We calculated the density and band gap of 8 crystals that contain copper with AM05+U, using VASP, and collected the results in this table.

```
crystal            density (g/cm³)  band gap (eV)
ScAlCuAgS4 (I-4)             3.750           1.74
Al2CuAgS4 (I-42m)            3.777           1.62
GaCuSeS (Cc)                 5.077           1.17
ScGaCu2O4 (P-3m1)            5.376           1.35
CuSe (P4_2/mmc)              5.719           0.00
GaInCu2O4 (P-3m1)            6.331           0.69
CuO (P4_2/mmc)               6.364           0.00
GaCdCuO3 (P3m1)              7.385           0.00
```

On average, the band gap is 1.51 eV for the 3 crystals that contain sulfur and 0.41 eV for the rest. Crystals with a larger band gap tend to have a lower density. ScGaCu2O4 doesn't follow this tendency: its band gap is larger than that of GaCuSeS (1.35 eV against 1.17 eV), yet its density is higher (5.376 g/cm³ against 5.077 g/cm³).